Distance to the site's neighbours, change in volume per atom and density of states near the Fermi level of point defects in crystals that contain germanium

The distance to the site's neighbours, change in volume per atom and density of states near the Fermi level given below for 10 point defects in crystals that contain germanium were obtained from PBEsol calculations performed with VASP.

| crystal | crystal structure | defect | mean distance to neighbours (Å) | change in volume (%) | DOS within 0.4 eV of the Fermi level (states/eV per atom) |
|---|---|---|---|---|---|
| GeSn | I-4m2 | 6.25% As, +1.5% biaxial strain in the (001) plane | 2.715 | 0.5 | 0.136 |
| MoGe2 | Pnma | 12.5% Si | 2.746 | -1.2 | 0.140 |
| TaWSi2Ge2 | Amm2 | Ga-doped, cell of 36 atoms | 2.697 | 0.1 | 0.278 |
| HgGeSb2 | R3m | 25% Si | 2.519 | -9.0 | 0.333 |
| Ni5Pt3Si2Ge2 | P3m1 | 16.7% Zn | 2.620 | -1.1 | 0.421 |
| Si4Ge3Sn2C3 | Pmm2 | Ga-doped, cell of 24 atoms | 2.357 | 0.2 | 0.110 |
| Zr5Ge3 | P6_3/mcm | 8.33% Sn | 2.993 | 1.3 | 0.541 |
| Mg2ZnSi2GeP6 | Cm | 5.56% S | 2.372 | -0.1 | 0.226 |
| Si2GeC | P-4m2 | 25% Al | 2.053 | 1.9 | 0.153 |
| TiNbGe2 | Cmmm | 12.5% Ta | 2.610 | 0.4 | 0.559 |

Zr5Ge3 with 8.33% Sn shows the largest distance to the site's neighbours of all entries, 2.993 Å. At the other end of the range lies Si2GeC with 25% Al, with 2.053 Å. The data do not reveal any clear connection between the distance to the site's neighbours and the density of states near the Fermi level. The 5 crystals that contain silicon have a mean distance to the site's neighbours of 2.420 Å, compared with 2.717 Å for the remainder.